Densities for a set of crystals of space group Imma that contain sulfur

Below you will find 18 crystals of space group Imma that contain sulfur, together with their densities. These numbers were calculated using VASP and PBE. The mean atomic mass in the table is not a result of the calculations. It follows directly from the chemical formula.

| crystal | mean atomic mass (u) | density (g/cm³) |
|---|---|---|
| CsAlSO | 51.99 | 3.5 |
| TiSnS4 | 49.14 | 3.6 |
| VSnS4 | 49.65 | 3.8 |
| ZrSnS4 | 56.36 | 3.8 |
| CrAlCdS4 | 45.66 | 3.8 |
| TaNbS5 | 62.02 | 4.1 |
| ZrSeS | 67.42 | 4.4 |
| BaSnS3 | 70.44 | 4.5 |
| MnFeCoS4 | 42.57 | 4.6 |
| GeSeS | 61.22 | 4.6 |
| ZrHfS4 | 66.33 | 4.7 |
| MnCoNiS4 | 42.97 | 4.7 |
| SnSeS | 76.58 | 4.8 |
| HfSnS4 | 70.91 | 4.9 |
| Hg2TeS | 140.21 | 5.2 |
| Sn2SeS | 87.11 | 5.5 |
| Pb2TeS | 143.51 | 7.6 |
| Pb2SeS | 131.36 | 7.6 |

Look at TiSnS4 3.6 g/cm³, ZrSnS4 3.8 g/cm³, HfSnS4 4.9 g/cm³. Here one element is replaced by the next one down its group each time, and the density goes up with every step. As a rule, crystals with a higher mean atomic mass also have a higher density, though there are exceptions. Compared with MnFeCoS4, ZrSnS4 has the higher mean atomic mass (56.36 u against 42.57 u), yet its density of 3.8 g/cm³ is lower than the 4.6 g/cm³ of MnFeCoS4. The volume per atom explains this result. For ZrSnS4 it is 24.42 Å³, and for MnFeCoS4 it is 15.32 Å³. As density is mean atomic mass divided by volume per atom, the roomier packing of ZrSnS4 makes it the less dense crystal, despite its heavier atoms.

A calculation like this says nothing about whether all of these crystals can be made. Some exist only on paper.